**Crystals of three elements: transverse speed of sound and elastic constant C11**

Below are the transverse speed of sound and elastic constant C11 of 7 crystals of three elements. All values were calculated with rVV10 using the unnamed plane-wave code.

```
crystal          transverse speed of sound (km/s)  C11 (GPa)
Co3IrSi4 (R3)                               3.289      332.4
TiInP2 (P4/mmm)                             3.158      183.8
YInP2 (P4/mmm)                              2.809      132.0
Ge4SeS3 (R3m)                               2.295       92.4
ZnPbS2 (P6_3mc)                             1.693       73.8
Na2ReCl6 (R-3)                              1.357       27.1
Ga4BiSb3 (I4mm)                             1.155       53.2
```

The highest transverse speed of sound in the table belongs to Co3IrSi4 (3.289 km/s), the lowest to Ga4BiSb3 (1.155 km/s). In most cases, the crystals whose transverse speed of sound is higher also have a higher elastic constant C11. Against the tendency, Na2ReCl6 has a higher transverse speed of sound than Ga4BiSb3 (1.357 km/s against 1.155 km/s) and still an elastic constant C11 that is lower, 27.1 GPa against 53.2 GPa.